**Computed density and mean nearest-neighbour distance of crystals that contain tin**

For 12 crystals that contain tin, the table gives density and mean nearest-neighbour distance. The values come from PBE calculations run in SIESTA 5.4.2. Unlike the other columns, the mean atomic mass needs no calculation beyond the formula.

```
crystal              density (g/cm³)  mean nearest-neighbour distance (Å)  mean atomic mass (u)
MgSi2Ge2Sn3N8 (P1)               5.3                               1.9157                    43
HfSi2GeSn2N8 (Pm)                5.4                               1.8608                    47
ZnSnO3 (R3c)                     6.5                               2.0488                    46
CuAuSn4Pb4 (C2)                  9.3                               2.8832                   156
BaSnAsI (Pmm2)                   3.8                               3.0265                   114
Zr2SnPbO6 (P4/mmm)               6.9                               2.2618                    60
Ru4Ge3Sn (R3)                    9.8                               2.5283                    93
GeSn (Pmm2)                      5.2                               2.6807                    96
Cu2AgSn (P-6m2)                  8.0                               2.5619                    88
Y4Hf2TiSnO14 (C2/m)              6.4                               2.0972                    50
Mg2HgSn2S5 (I4/mmm)              4.9                               2.6640                    65
SnO2 (Pbcn)                      6.6                               2.0866                    50
```

Crystals with a higher mean atomic mass mostly have a larger mean nearest-neighbour distance as well. Compare Ru4Ge3Sn with Mg2HgSn2S5. Ru4Ge3Sn has the higher mean atomic mass, 93 u against 65 u, and still its mean nearest-neighbour distance of 2.5283 Å is smaller than the 2.6640 Å of Mg2HgSn2S5.